**Notes on crystals of space group Cmmm that contain oxygen: maximum atomic spin moment and lattice parameter a**

We consider 7 crystals of space group Cmmm that contain oxygen. Their maximum atomic spin moment and lattice parameter a were computed in Quantum ESPRESSO at the PBE level and are listed below.

| crystal | max. spin moment of an atom (μB) | a (Å) |
|---|---|---|
| MnWO4 | 3.5 | 6.55 |
| TaCrO4 | 2.4 | 6.51 |
| TaV4FeO12 | 3.2 | 6.50 |
| MnMoO4 | 3.2 | 6.49 |
| TiMnO4 | 2.4 | 6.39 |
| CrGeO4 | 1.7 | 6.35 |
| MnCrO4 | 2.2 | 6.28 |

The maximum atomic spin moment spans a range from 1.7 μB for CrGeO4 to 3.5 μB for MnWO4. The lattice parameter a and the maximum atomic spin moment tend to rise together. Where the lattice parameter a is larger, the maximum atomic spin moment is mostly larger too. Not every pair follows this. TaCrO4 has a lattice parameter a of 6.51 Å, and MnMoO4 one of 6.49 Å. The maximum atomic spin moment of TaCrO4 is smaller, however, at 2.4 μB compared with 3.2 μB. The mean maximum atomic spin moment is 2.1 μB among the 3 crystals that contain chromium. It is 3.1 μB among all other entries. The crystals TaCrO4 and TaV4FeO12 have almost equal lattice parameter a (6.51 Å and 6.50 Å). Yet their maximum atomic spin moment is clearly different (2.4 μB and 3.2 μB).